The table below lists shear modulus, density and elastic constant C12 for 16 crystals of space group R3m, all calculated with PET-OMAD-S in UPET.

| crystal | shear modulus (GPa) | density (g/cm³) | C12 (GPa) |
|---|---|---|---|
| CsGeBr3 | 9.30 | 4.4 | 8 |
| KBrO3 | 14.42 | 3.3 | 14 |
| Ga3In4Sb7 | 22.39 | 5.6 | 28 |
| Al3InSb4 | 26.28 | 4.7 | 31 |
| Li4CdPdPb2 | 15.55 | 7.5 | 34 |
| Cd8TeSe4S3 | 14.27 | 5.4 | 43 |
| Cd2AsCl | 8.23 | 4.8 | 47 |
| MgZn3HgS5 | 24.36 | 4.6 | 47 |
| MgHg4S5 | 14.63 | 6.6 | 49 |
| Zn3CdHgS5 | 24.49 | 5.2 | 52 |
| Ga5AsP2N2 | 48.52 | 5.1 | 63 |
| Cu4TeSeS2 | 12.03 | 5.7 | 70 |
| BaTiO3 | 53.71 | 6.1 | 73 |
| MgZnO2 | 42.78 | 4.3 | 102 |
| ScVNO | 125.93 | 5.4 | 129 |
| TaNb2WP4 | 56.14 | 8.8 | 177 |

ScVNO comes out with the highest shear modulus, 125.93 GPa. The lowest shear modulus belongs to Cd2AsCl, at 8.23 GPa. In most cases the crystal with the higher elastic constant C12 also has the higher shear modulus. Cu4TeSeS2 and Al3InSb4 don't fit this. The elastic constant C12 of Cu4TeSeS2 is higher (70 GPa vs. 31 GPa), but its shear modulus of 12.03 GPa is lower than the 26.28 GPa of Al3InSb4. If we group the 4 crystals that contain oxygen on their own, their shear modulus averages 59.21 GPa. The others average 23.02 GPa.